Here are 8 point defects in crystals that contain molybdenum. The columns show maximum shift of a host atom, maximum gap near the Fermi level, defect formation energy and outward shift of the neighbours. These are calculated values. The method is LDA, and the program is CP2K.

\begin{tabular}{lrrrrrr}
\hline
crystal & crystal structure & defect & max. shift of a host atom (Å) & max. gap near the Fermi level (eV) & defect formation energy (eV) & mean outward shift of neighbours (Å) \\
\hline
Mo4Te2Se5S & Pm & S-on-Te antisite (site 1 of 2), cell of 24 atoms & 0.058 & 0.546 & -1.61 & -0.05 \\
MoTeSe & P-6m2 & Se-on-Te antisite, −0.75\% biaxial strain in the (0001) plane, cell of 24 atoms & 0.037 & 0.642 & -0.86 & -0.04 \\
MoSeS & P-6m2 & S-on-Se antisite, cell of 24 atoms & 0.024 & 0.654 & -0.70 & -0.02 \\
Mo4Se7S & Pm & S-on-Se antisite (site 4 of 7), cell of 24 atoms & 0.026 & 0.742 & -0.63 & -0.03 \\
Mo2TeSe3 & P3m1 & Te-on-Se antisite (site 3 of 3), cell of 24 atoms & 0.054 & 0.442 & 0.75 & 0.05 \\
Mo2TeSe2S & P3m1 & Te-on-Se antisite (site 1 of 2), cell of 24 atoms & 0.055 & 0.383 & 0.78 & 0.05 \\
MoTe4Br & – & Mo vacancy, sheet, cell of 35 atoms & 0.687 & 0.809 & 2.26 & 0.01 \\
MoTe2 & P6\_3/mmc & Mo-on-Te antisite, −2\% biaxial strain in the (0001) plane, cell of 24 atoms & 0.155 & 0.279 & 4.84 & -0.15 \\
\hline
\end{tabular}

There is no clear trend between the outward shift of the neighbours and the defect formation energy. High and low values are mixed. All defects here carry no charge. Atoms are exchanged with the pure elements.